This table holds calculated values for 6 crystals of space group P6_222. It gives their lattice parameter a, elastic constant C13 and elastic constant C33. CHGNet 0.3.0 in the chgnet package was used.

```
crystal,a (Å),C13 (GPa),C33 (GPa)
NbPb2,5.6007,50.38,117.41
WSi2,4.6390,98.71,201.65
TaSi2,4.8108,114.20,279.74
NbGe2,5.0009,127.15,218.50
NbSi2,4.8282,139.08,348.73
MoSi2,4.6088,149.66,239.80
```

The elastic constant C33 ranges from 117.41 GPa for NbPb2 to 348.73 GPa for NbSi2. The elastic constant C33 and the elastic constant C13 tend to rise together. A higher elastic constant C33 mostly goes with a higher elastic constant C13. Compare TaSi2 and NbGe2. TaSi2 has a higher elastic constant C33, 279.74 GPa against 218.50 GPa. Yet its elastic constant C13 is lower, 114.20 GPa against 127.15 GPa.